Defect formation energy, maximum shift of a host atom and outward shift of the neighbours for a set of point defects in crystals that contain zirconium

Calculations with SevenNet-l3i5, carried out in SevenNet, provide the defect formation energy, maximum shift of a host atom and outward shift of the neighbours of the 12 point defects in crystals that contain zirconium listed in the table below.

```
crystal    crystal structure                                      defect  defect formation energy (eV)  max. shift of a host atom (Å)  mean outward shift of neighbours (Å)
BaZrO3      cubic perovskite         Ba-on-Zr antisite, cell of 35 atoms                          8.96                          1.564                                   0.3
Zr2SiGeO8                I-4  Zr vacancy (site 2 of 2), cell of 23 atoms                         15.99                          0.465                                   0.2
ZrSO                  P4/nmm                Zr vacancy, cell of 23 atoms                          8.68                          0.220                                   0.2
ZrV2             cubic Laves          Zr-on-V antisite, cell of 24 atoms                          0.56                          0.208                                   0.2
Zr6CN5                  P2/m  Zr vacancy (site 1 of 4), cell of 23 atoms                          3.34                          0.128                                   0.1
Sr2ZrTiO6               I4/m   O vacancy (4-fold site), cell of 29 atoms                          5.87                          0.211                                   0.0
Zr2HfCN2               P-3m1         Hf-on-Zr antisite, cell of 24 atoms                         −0.17                          0.025                                   0.0
ZrHf3N4                Pm-3m  N vacancy (next to 6 Hf), cell of 31 atoms                          2.98                          0.040                                   0.0
Zr2Hf2C3N               R-3m         Hf-on-Zr antisite, cell of 32 atoms                         −0.27                          0.027                                   0.0
ZrHf3O8                 Amm2   O vacancy (site 5 of 6), cell of 23 atoms                          6.33                          0.108                                  −0.1
ZrCo2            cubic Laves         Co-on-Zr antisite, cell of 24 atoms                          1.60                          0.280                                  −0.1
ZrMn2            cubic Laves         Mn-on-Zr antisite, cell of 24 atoms                          1.97                          0.088                                  −0.1
```

On the whole, the maximum shift of a host atom is larger where the defect formation energy is higher. Compared with the Co-on-Zr antisite in ZrCo2, the O vacancy in ZrHf3O8 has the higher defect formation energy (6.33 eV against 1.60 eV) and nevertheless the smaller maximum shift of a host atom (0.108 Å against 0.280 Å), contrary to the tendency. Another case of this kind concerns the N vacancy in ZrHf3N4 and the Zr-on-V antisite in ZrV2. Of the two, the N vacancy in ZrHf3N4 has the higher defect formation energy, 2.98 eV as opposed to 0.56 eV, whereas its maximum shift of a host atom is smaller: 0.040 Å against 0.208 Å for the Zr-on-V antisite in ZrV2. The highest defect formation energy in the table belongs to the Zr vacancy in Zr2SiGeO8, at 15.99 eV, while the lowest is that of the Hf-on-Zr antisite in Zr2Hf2C3N, at −0.27 eV.

All defects are neutral, and their energies refer to the exchange of atoms with the pure elements.